### Notes on crystals of space group R3: band gaps

We consider 7 crystals of space group R3. Their band gaps were computed in FLEUR MaX-R8.1 at the revPBE level and are listed below. The structures used here come from an earlier relaxation with PBE. The mean atomic mass in the table was not computed. It is fixed by the chemical formula.

```
crystal     band gap (eV)  mean atomic mass (u)
Sc2AlGaO6           4.604                  28.3
ScAl2InO6           3.428                  31.0
ScAlGaInO6          3.245                  35.2
LuAl2BiO6           3.052                  53.4
AlGaIn2O6           2.071                  42.2
MgCdSn2O6           1.695                  47.0
Ru4Si3Ge            0.182                  70.1
```

On the whole, the band gap is smaller where the mean atomic mass is higher. This is a tendency, not a law. Not every pair follows this. LuAl2BiO6 has a mean atomic mass of 53.4 u, and AlGaIn2O6 one of 42.2 u. The band gap of LuAl2BiO6 is larger, however, at 3.052 eV compared with 2.071 eV. At the top of the range lies Sc2AlGaO6, with a band gap of 4.604 eV. At the bottom lies Ru4Si3Ge, with 0.182 eV.